Here are 9 films with (10-10) faces with their surface energy, ionisation energy, band gap and electron affinity. These values come from r2SCAN calculations run in GPAW.

```
crystal,crystal structure,film,surface energy (J/m²),ionisation energy (eV),band gap (eV),electron affinity (eV)
CdCN2(10-10),R-3m,6.1 Å,0.78,5.4,0.80,4.62
HgS(10-10),wurtzite,7.2 Å,0.21,5.8,0.95,4.80
Cd3TeSe2(10-10),P6_3mc,11.4 Å,0.27,5.6,1.27,4.29
HgSe(10-10),P3_121,6.2 Å,0.33,5.7,1.32,4.40
CdTe(10-10),wurtzite,15.9 Å,0.25,5.5,1.55,3.99
CdS(10-10),wurtzite,3.6 Å,0.35,6.0,2.36,3.60
AlN(10-10),wurtzite,16.2 Å,2.43,5.8,3.29,2.52
CsCdBr3(10-10),P6_3/mmc,13.2 Å,0.10,6.1,3.73,2.35
BN(10-10),wurtzite,4.4 Å,-0.28,5.9,5.06,0.89
```

Of all the entries, CdCN2(10-10) has the smallest band gap (0.80 eV), while BN(10-10) has the largest (5.06 eV). Looking down the columns, crystals with a larger electron affinity usually show a smaller band gap. Compare HgS(10-10) with CdCN2(10-10). Although HgS(10-10) has the larger electron affinity, 4.80 eV against 4.62 eV, its band gap of 0.95 eV is larger than that of CdCN2(10-10), 0.80 eV.